## Status of the densities of states near the Fermi level calculations for crystals of space group I4/mmm

I have now computed densities of states near the Fermi level for 11 crystals of space group I4/mmm with WC, running FLEUR MaX-R8.1, and the results are collected in the following table. Before these calculations, the structures had been relaxed with PBEsol. The mean atomic mass in the table is not a calculated result. It follows directly from the formula of each crystal.

| crystal | mean atomic mass (u) | DOS within 0.2 eV of the Fermi level (states/eV per atom) |
|---|---|---|
| Fe2CoPd | 69.26 | 0.9 |
| AuSn2 | 144.80 | 0.3 |
| ZrNi2Si2 | 52.96 | 0.6 |
| Fe2CoNi | 57.33 | 1.3 |
| TiTa2C3 | 74.30 | 0.3 |
| Fe2CoPt | 91.43 | 1.1 |
| SrGa2Cd2 | 90.38 | 0.4 |
| Zr4TaC5 | 60.59 | 0.2 |
| HfCo2Si2 | 70.51 | 0.5 |
| Mg2Ag | 52.16 | 0.3 |
| Hf3C2N | 95.58 | 0.2 |

In this table, the density of states near the Fermi level and the mean atomic mass show no clear connection. Averaged over the 3 crystals that contain iron, the density of states near the Fermi level is 1.1 states/eV per atom. For the rest it is 0.3 states/eV per atom.